The table below gives surface energy and mean nearest-neighbour distance for 7 films that contain molybdenum, calculated with PET-MAD-S 1.6 using UPET 0.3.1.

| crystal | crystal structure | film | surface energy (J/m²) | mean nearest-neighbour distance (Å) |
|---|---|---|---|---|
| MoSiC2(11-20) | P3m1 | 9.4 Å | 2.0 | 1.889 |
| MoB2(11-20) | P6/mmm | 10.6 Å | 2.0 | 1.945 |
| W2MoN3(10-10) | P-62m | 8.6 Å | 2.2 | 2.113 |
| Ta2Mo(001) | Fmmm | 20.4 Å | 2.6 | 2.713 |
| W3Mo2(010) | Fmmm | 8.9 Å | 3.3 | 2.660 |
| WMo2(10-10) | CdI2 type | 11.5 Å | 3.3 | 2.614 |
| W6Mo(110) | C2/m | 4.3 Å | 3.6 | 2.489 |

Of the crystals in the table, 4 contain tungsten. Their surface energy averages 3.1 J/m², while the other crystals average 2.2 J/m². As a rule, the mean nearest-neighbour distance is larger where the surface energy is higher. This is a tendency, not a strict law. Compare W6Mo(110) with Ta2Mo(001). Although W6Mo(110) has the higher surface energy (3.6 J/m², against 2.6 J/m²), its mean nearest-neighbour distance of 2.489 Å is smaller than the 2.713 Å of Ta2Mo(001).